# Crystals of space group C2/m: densities of states near the Fermi level

The table lists the densities of states near the Fermi level of 10 crystals of space group C2/m, calculated with SCAN in VASP. The geometries had been relaxed with a different method, r2SCAN, prior to these calculations. Mean atomic masses were taken from the formulas and did not come from the calculations.

| crystal | DOS within 0.2 eV of the Fermi level (states/eV per atom) | mean atomic mass (u) |
|---|---|---|
| Ti3Mo4 | 1.07 | 75.3 |
| TiW3 | 0.68 | 149.8 |
| AlNi | 0.49 | 42.8 |
| TaNb3N4 | 0.36 | 64.5 |
| WAs2 | 0.34 | 111.2 |
| Zr3HfN4 | 0.31 | 63.5 |
| ZrHf3N4 | 0.30 | 85.3 |
| Al3Cu3Ir2 | 0.28 | 82.0 |
| RuSe4 | 0.27 | 83.4 |
| WP2 | 0.25 | 81.9 |

No clear relation between mean atomic mass and density of states near the Fermi level was seen in this table.